# Calculated values of density of states near the Fermi level, maximum atomic spin moment and distance to the site's neighbours for point defects in crystals that contain ruthenium

We report the density of states near the Fermi level, maximum atomic spin moment and distance to the site's neighbours of 9 point defects in crystals that contain ruthenium. Each value was calculated with PBEsol, as implemented in VASP.

```
crystal    crystal structure                      defect  DOS within 0.4 eV of the Fermi level (states/eV per atom)  max. spin moment of an atom (μB)  mean distance to neighbours (Å)
Ta2NbRu3              P4/mmm  Mn-doped, cell of 24 atoms                                                      0.903                             3.582                             2.89
Al5Ni2Ru3               P2/m                    11.1% Mn                                                      0.343                             2.561                             2.72
Fe2PtRu               P4/mmm  Au-doped, cell of 32 atoms                                                      1.011                             2.596                             2.69
IrRu                    R-3m  Fe-doped, cell of 32 atoms                                                      0.949                             2.093                             2.67
VFeRu2               Heusler                    12.5% Ta                                                      0.940                             2.940                             2.62
AlRu               CsCl type  Fe-doped, cell of 32 atoms                                                      0.721                             2.136                             2.61
BaRu2As2              I4/mmm                      25% Cr                                                      0.685                             2.190                             2.42
Sr2TiRuO6               I4/m                     8.33% F                                                      0.310                             1.191                             2.08
SrRuO3                I4/mcm                     16.7% N                                                      0.430                             0.329                             1.79
```

Of the crystals in the table, Mn-doped Ta2NbRu3 has the largest distance to the site's neighbours (2.89 Å) and SrRuO3 with 16.7% N the smallest distance to the site's neighbours (1.79 Å). Where the distance to the site's neighbours is larger, the maximum atomic spin moment is usually larger too. Al5Ni2Ru3 with 11.1% Mn departs from this trend. Its distance to the site's neighbours is larger than that of VFeRu2 with 12.5% Ta (2.72 Å against 2.62 Å), yet its maximum atomic spin moment is smaller (2.561 μB against 2.940 μB). A second exception is found for Fe-doped IrRu and BaRu2As2 with 25% Cr. Fe-doped IrRu has the larger distance to the site's neighbours of the two (2.67 Å against 2.42 Å), yet its maximum atomic spin moment is smaller than that of BaRu2As2 with 25% Cr (2.093 μB against 2.190 μB).